A worked example: minimum optical phonon frequency and Young's modulus in crystals that contain palladium

Here we look at 8 crystals that contain palladium. For each one, the minimum optical phonon frequency and Young's modulus were computed with EAM, using LAMMPS, and the results are collected in the table.

| crystal | structure | min. optical phonon at Γ (cm⁻¹) | Young's modulus (GPa) |
|---|---|---|---|
| Au3Pd2 | C2/m | 66 | 97.8 |
| Fe3NiPdPt | Pmm2 | 58 | 126.4 |
| Ni5Pd | P-6m2 | 53 | 161.6 |
| FePd | C2/m | 98 | 143.8 |
| Fe4Pd | I4/mmm | 136 | 184.1 |
| NiPd | Pmmn | 107 | 120.1 |
| Pd5Pt3 | Cmm2 | 81 | 175.0 |
| Co3Pd | P-6m2 | 77 | 154.2 |

Scanning the Young's modulus column, you will find the largest value for Fe4Pd, at 184.1 GPa, and the smallest for Au3Pd2, at 97.8 GPa. It is worth checking whether minimum optical phonon frequency and Young's modulus are related. In this table they show no clear connection.